### Mean nearest-neighbour distance and surface energy for a set of films with (110) faces

The calculations used PET-OMat-S in UPET 0.3.1 and cover 10 films with (110) faces. For each, the table gives the mean nearest-neighbour distance and surface energy.

```
crystal          crystal structure    film  mean nearest-neighbour distance (Å)  surface energy (J/m²)
CdS(110)               zinc blende  12.6 Å                                2.523                   0.35
Ca(110)                        fcc   9.8 Å                                3.851                   0.47
ScTaGa2As2(110)               F222   8.8 Å                                2.606                   0.51
DyMg(110)                CsCl type   5.3 Å                                3.222                   0.86
ZrCd2(110)                  I4/mmm   8.8 Å                                3.056                   1.08
ZrHfCN(110)                 P4/mmm   9.2 Å                                2.245                   1.30
HfPd2(110)                  I4/mmm   4.8 Å                                2.662                   1.45
Ti(110)                        fcc  10.0 Å                                2.806                   1.78
Mn2GaCo(110)                 F-43m   6.0 Å                                2.445                   1.85
TaAlRu2(110)               Heusler   8.7 Å                                2.616                   2.63
```

Ca(110) shows the largest mean nearest-neighbour distance, 3.851 Å. At the other end, ZrHfCN(110) has the smallest mean nearest-neighbour distance, 2.245 Å. The surface energy does not follow the mean nearest-neighbour distance in any clear way here. Despite a similar mean nearest-neighbour distance, 2.606 Å for ScTaGa2As2(110) and 2.616 Å for TaAlRu2(110), the two crystals differ clearly in surface energy: 0.51 J/m² against 2.63 J/m².